Calculations with r2SCAN, carried out in the unnamed code, gave the phonon-limited resistivity at 300 K and volume per atom of 10 crystals of the Cu3Au type shown in the table.

```
crystal  resistivity from phonons at 300 K (μΩ cm)  volume per atom (Å³)
Zr3Al                                         36.4                 20.95
ScGa3                                         12.8                 16.92
HfRh3                                         11.4                 15.01
NbIr3                                          7.8                 14.82
TaIr3                                          7.8                 14.81
CuMo3                                         10.5                 14.54
TaRu3                                         12.7                 14.51
Ru3Mo                                         11.5                 14.01
Cu3Ge                                          5.8                 12.38
Cu3Pd                                          2.7                 12.38
```

- Crystals with a larger volume per atom generally had a higher phonon-limited resistivity at 300 K, although the trend was not strict.
- Compared with Ru3Mo, NbIr3 had a larger volume per atom (14.82 Å³ against 14.01 Å³) but a lower phonon-limited resistivity at 300 K (7.8 μΩ cm against 11.5 μΩ cm), contrary to the trend.
- HfRh3 and TaRu3 also ran counter to the tendency, in that HfRh3 had a larger volume per atom than TaRu3 (15.01 Å³ and 14.51 Å³, respectively) but a phonon-limited resistivity at 300 K that was lower (11.4 μΩ cm compared with 12.7 μΩ cm).
- The 3 crystals that contain copper had a mean volume per atom of 13.10 Å³, compared with 15.86 Å³ for the remainder.